# Crystals that contain silver: calculated densities

We report the densities of 12 crystals that contain silver, calculated at the PBEsol level with Quantum ESPRESSO 7.5. The mean atomic mass requires no calculation, as it is fixed by the chemical formula.

| crystal | structure | mean atomic mass (u) | density (g/cm³) |
|---|---|---|---|
| LiAg3H4F8 | R-3m | 30.41 | 4.05 |
| VInAgF6 | F-43m | 43.07 | 4.25 |
| AlAg2BC2 | P-6m2 | 46.26 | 6.46 |
| Ag2PdSiO4 | I-4m2 | 51.78 | 7.37 |
| NaAgAu2F8 | I422 | 56.40 | 6.56 |
| Ag5Cl4F | I4/mmm | 70.01 | 5.70 |
| AgSbS2 | R3m | 73.44 | 5.34 |
| NiAg | P4/mmm | 83.28 | 10.26 |
| InAgSe2 | I-42d | 95.16 | 5.80 |
| CuAgSn | I4mm | 96.71 | 9.35 |
| Y2In3Ag3 | P-6m2 | 105.74 | 7.37 |
| InAg6Sn | P4/mmm | 110.09 | 10.30 |

Values of the density range from 4.05 g/cm³ for LiAg3H4F8 to 10.30 g/cm³ for InAg6Sn. On the whole, the data show a positive tendency, with a higher mean atomic mass mostly found alongside a higher density.

One exception is Ag2PdSiO4 relative to InAgSe2. The density is 7.37 g/cm³ for Ag2PdSiO4 and 5.80 g/cm³ for InAgSe2, but the mean atomic mass of Ag2PdSiO4, 51.78 u, is lower than the 95.16 u of InAgSe2. The atoms of InAgSe2 take up more room than those of Ag2PdSiO4 (27.262 Å³ against 11.672 Å³ per atom), and this accounts for its lower density in spite of their greater mass. A mean density of 5.14 g/cm³ is obtained for the 4 crystals that contain fluorine, as opposed to 7.78 g/cm³ for the rest of the set.